# Maximum atomic spin moment and maximum gap near the Fermi level of point defects in crystals that contain sulfur

Below are 12 point defects in crystals that contain sulfur. For each one the table gives the maximum atomic spin moment and maximum gap near the Fermi level, as calculated with r2SCAN in GPAW.

<table>
<tr><th>crystal</th><th>crystal structure</th><th>defect</th><th>max. spin moment of an atom (μB)</th><th>max. gap near the Fermi level (eV)</th></tr>
<tr><td>KCSN</td><td>Pbcm</td><td>K vacancy, cell of 31 atoms</td><td>0.06</td><td>4.34</td></tr>
<tr><td>SiS2</td><td>I-42d</td><td>Cu-doped, cell of 24 atoms</td><td>0.16</td><td>2.93</td></tr>
<tr><td>Li3NbS4</td><td>P-43m</td><td>Cl-doped, cell of 32 atoms</td><td>0.62</td><td>2.79</td></tr>
<tr><td>AlPS4</td><td>I-4</td><td>20% Ge</td><td>0.08</td><td>2.69</td></tr>
<tr><td>MgS</td><td>wurtzite</td><td>H interstitial, cell of 37 atoms</td><td>0.22</td><td>2.22</td></tr>
<tr><td>ZnS</td><td>zinc blende</td><td>In-doped, cell of 32 atoms</td><td>0.19</td><td>2.04</td></tr>
<tr><td>CsLi3S2</td><td>P-3m1</td><td>As-doped, cell of 36 atoms</td><td>0.29</td><td>1.93</td></tr>
<tr><td>TaCu3S4</td><td>P-43m</td><td>Ta vacancy, cell of 31 atoms</td><td>0.11</td><td>1.50</td></tr>
<tr><td>BeS</td><td>zinc blende</td><td>Ge-doped, cell of 54 atoms</td><td>0.32</td><td>1.35</td></tr>
<tr><td>Na6AsPS8</td><td>P-4</td><td>As-on-S antisite (next to 1 P), cell of 32 atoms</td><td>0.29</td><td>0.64</td></tr>
<tr><td>CrCuS2</td><td>R3m</td><td>Cu-on-Cr antisite, cell of 28 atoms</td><td>2.80</td><td>0.62</td></tr>
<tr><td>Rb4MoS4</td><td>P-43m</td><td>S vacancy, cell of 35 atoms</td><td>1.79</td><td>0.57</td></tr>
</table>

In most cases, the crystals with a larger maximum gap near the Fermi level show a smaller maximum atomic spin moment. Exceptions exist. For Cl-doped Li3NbS4, the maximum gap near the Fermi level is 2.79 eV and the maximum atomic spin moment 0.62 μB, for the Ta vacancy in TaCu3S4 they are 1.50 eV and 0.11 μB, so the maximum gap near the Fermi level of Cl-doped Li3NbS4 is larger while its maximum atomic spin moment is larger.